**Crystals that contain arsenic: computed densities of states near the Fermi level**

The table summarizes the densities of states near the Fermi level computed for 14 crystals that contain arsenic, using the WC method as implemented in FLEUR MaX-R8.1. The crystal structures were not relaxed in these calculations but taken from a prior relaxation with PBEsol. The mean atomic mass is not a calculated result but follows directly from the chemical formula.

```
crystal     structure  DOS within 0.2 eV of the Fermi level (states/eV per atom)  mean atomic mass (u)
In3As2N          P3m1                                                      0.133                    85
Li4NiPdAs4       C2/m                                                      0.195                    49
Sc2GaAs2P       P-6m2                                                      0.336                    57
Cu2PbAsP         P4mm                                                      0.341                    88
BaRu2As2       I4/mmm                                                      0.347                    98
BaPd2AsP         P4mm                                                      0.392                    91
Hg3As2          Pn-3m                                                      0.469                   150
Hg4As            R-3m                                                      0.473                   175
In4AsP3          R-3m                                                      0.495                    78
InAs        rock salt                                                      0.566                    95
MoAs             Pnma                                                      0.579                    85
Co2Cu2AsP        P4mm                                                      0.628                    58
HfAlTlAs2       P-4m2                                                      0.680                   112
BaCo2As2       I4/mmm                                                      0.847                    81
```

The highest density of states near the Fermi level is found for BaCo2As2 (0.847 states/eV per atom), the lowest for In3As2N (0.133 states/eV per atom). The densities of states near the Fermi level are not ordered in any evident manner by the mean atomic masses.